## Computed Debye temperature and longitudinal speed of sound: crystals that contain cobalt

We calculated the Debye temperature and longitudinal speed of sound for 10 crystals that contain cobalt and collected the results in the table below. The method was EAM, and the program was LAMMPS 22 Jul 2025.

\begin{tabular}{lrrr}
\hline
crystal & structure & elastic Debye temperature (K) & longitudinal speed of sound (km/s) \\
\hline
Co2Cu4Ag & C2/m & 267.1 & 4.24 \\
AlCoCu2 & R3m & 292.5 & 4.27 \\
Fe2Co3Ni2Pt7 & P4mm & 275.6 & 4.29 \\
CoCu4 & I4/m & 361.6 & 4.77 \\
CoNiPd2 & Pmmm & 329.7 & 4.88 \\
FeCoNiPd & Pmmm & 342.2 & 4.89 \\
Fe2CoPd & Cmmm & 336.9 & 4.94 \\
CoNi5CuPt & I2\_12\_12\_1 & 379.7 & 5.05 \\
Co5Ni4Ag & P3m1 & 369.6 & 5.06 \\
Co3NiCu & R3m & 407.5 & 5.33 \\
\hline
\end{tabular}

The Debye temperature and the longitudinal speed of sound tended to move together. Crystals whose Debye temperature was higher mostly had a longitudinal speed of sound that was higher. The trend breaks for CoCu4 and Fe2CoPd. Although the Debye temperature of CoCu4 is higher (361.6 K, compared with 336.9 K for Fe2CoPd), the longitudinal speed of sound of CoCu4 is lower (4.77 km/s, compared with 4.94 km/s).